# Tabulated minimum direct gaps of crystals that contain bromine

For 11 crystals that contain bromine, the minimum direct gaps were calculated with WC in Quantum ESPRESSO. The values are collected in the following table. Structural relaxation preceded these calculations and was performed with PBEsol. The mean atomic mass in the table is not a calculated result but follows directly from the chemical formula.

```
crystal	structure	mean atomic mass (u)	minimum direct gap (eV)
Rb2BrClO6	Cm	38	3.876
Cs2BrClO6	Cm	48	4.001
La2Br3Cl3	Pm	78	3.365
Rb2SnBr6	Fm-3m	85	1.080
Cs2SeBr6	Fm-3m	92	2.051
CsKAgBiBr6	F-43m	97	2.220
Bi4BrNO4	C2/m	99	0.480
RbAuBr4	P2_1/c	100	1.542
RbTlBr4	P2_1/c	102	1.099
In2IBr	Amm2	109	0.872
Tl3IBr2	P-6m2	150	1.589
```

The largest minimum direct gap in the table belongs to Cs2BrClO6 (4.001 eV), the smallest to Bi4BrNO4 (0.480 eV). Crystals with a higher mean atomic mass tend to have a smaller minimum direct gap. The comparison of Tl3IBr2 with Bi4BrNO4 departs from the trend: the mean atomic mass is 150 u for Tl3IBr2 and 99 u for Bi4BrNO4, but the minimum direct gap is 1.589 eV and 0.480 eV, so Tl3IBr2 has the larger value. Splitting the table by whether the crystals contain chlorine gives a mean minimum direct gap of 3.747 eV for those 3 and 1.367 eV for the rest.